**Data brief: elastic constant C44 and net spin moment per atom of crystals that contain manganese**

Each row is one of 11 crystals that contain manganese. The columns give elastic constant C44 and net spin moment per atom. Every value was calculated with PBEsol, using VASP.

| crystal | structure | C44 (GPa) | net moment per atom (μB) |
|---|---|---|---|
| MnNiSb | half-Heusler | 60 | 1.33 |
| MnCoRhGe | F-43m | 110 | 1.25 |
| MnZn2 | P4/mmm | 68 | 0.90 |
| MnRu2Sn | Heusler | 128 | 0.77 |
| NbMnO4 | I-4m2 | 38 | 0.65 |
| Mn2GaNiN | P4/mmm | 65 | 0.63 |
| MnZnC2O6 | R-3 | 42 | 0.50 |
| Cs2MnF6 | Fm-3m | 7 | 0.33 |
| SrMnSO6 | P312 | 51 | 0.33 |
| CsRbMnH6 | F-43m | 6 | 0.33 |
| La2MnGa6 | Fm-3m | 37 | 0.26 |

No crystal here exceeds MnRu2Sn in elastic constant C44, at 128 GPa. None falls below CsRbMnH6, at 6 GPa. Sorting by elastic constant C44 roughly sorts by net spin moment per atom too. The crystals with a higher elastic constant C44 mostly show a larger net spin moment per atom. MnRu2Sn and MnNiSb form an exception. MnRu2Sn has a higher elastic constant C44 (128 GPa against 60 GPa). Its net spin moment per atom is smaller all the same (0.77 μB against 1.33 μB).